Each row is one of 7 films with (11-20) faces, and the columns give its electron affinity, minimum direct gap and surface energy relative to the bulk and H2 as calculated with PBEsol using SIESTA.

| crystal | crystal structure | film | electron affinity (eV) | minimum direct gap (eV) | surface energy against bulk and H2 (J/m²) |
|---|---|---|---|---|---|
| SiGeSn2(11-20) | R3m | 8.5 Å, H-capped | 3.71 | 0.9 | 0.07 |
| Ge3Sn(11-20) | R3m | 6.3 Å, H-capped | 3.42 | 1.5 | 0.24 |
| Si3Ge2Sn(11-20) | P3m1 | 6.0 Å, H-capped | 3.25 | 1.4 | 0.09 |
| SiGe3(11-20) | P3m1 | 7.9 Å, H-capped | 3.13 | 1.8 | 0.20 |
| Si3Ge(11-20) | R3m | 3.9 Å, H-capped | 2.89 | 2.1 | 0.12 |
| Si2Ge3Sn(11-20) | P3m1 | 4.1 Å, H-capped | 2.83 | 2.1 | 0.17 |
| Ge(11-20) | P6_3/mmc | 4.1 Å, H-capped | 2.49 | 3.2 | 0.22 |

- The electron affinity ranges from 2.49 eV for Ge(11-20) up to 3.71 eV for SiGeSn2(11-20).
- In most cases a crystal with a larger electron affinity than another has a smaller minimum direct gap.
- One pair that goes against it is Ge3Sn(11-20) (electron affinity 3.42 eV, minimum direct gap 1.5 eV) and Si3Ge2Sn(11-20) (electron affinity 3.25 eV, minimum direct gap 1.4 eV). Ge3Sn(11-20) has the larger electron affinity, yet its minimum direct gap is larger.
- The 4 crystals that contain tin have a mean electron affinity of 3.30 eV, the others one of 2.84 eV.